Table of densities of states near the Fermi level for crystals of three elements

The table lists the densities of states near the Fermi level of 8 crystals of three elements, calculated with PBE in GPAW 26.7.0 with local orbitals. Structural relaxation had been carried out beforehand with r2SCAN. The mean atomic mass is fixed by the formula and is not an output of the calculations.

| crystal | structure | mean atomic mass (u) | DOS within 0.2 eV of the Fermi level (states/eV per atom) |
|---|---|---|---|
| CaZn2Sb2 | P-3m1 | 83 | 0.0 |
| Si5GeSn2 | P3m1 | 56 | 0.1 |
| Cd3Te2S | I4/mmm | 104 | 0.2 |
| Al5CuPt2 | Pm | 74 | 0.3 |
| ZrTiSi2 | Pmc2_1 | 49 | 0.3 |
| InCu4Bi | P-6m2 | 96 | 0.3 |
| Au3PdSn | P3m1 | 163 | 0.4 |
| MoSnS4 | Cmmm | 57 | 0.6 |

The density of states near the Fermi level does not follow the mean atomic mass in any evident way in these data. At 0.6 states/eV per atom, the density of states near the Fermi level of MoSnS4 is the highest in the table. That of CaZn2Sb2, 0.0 states/eV per atom, is the lowest.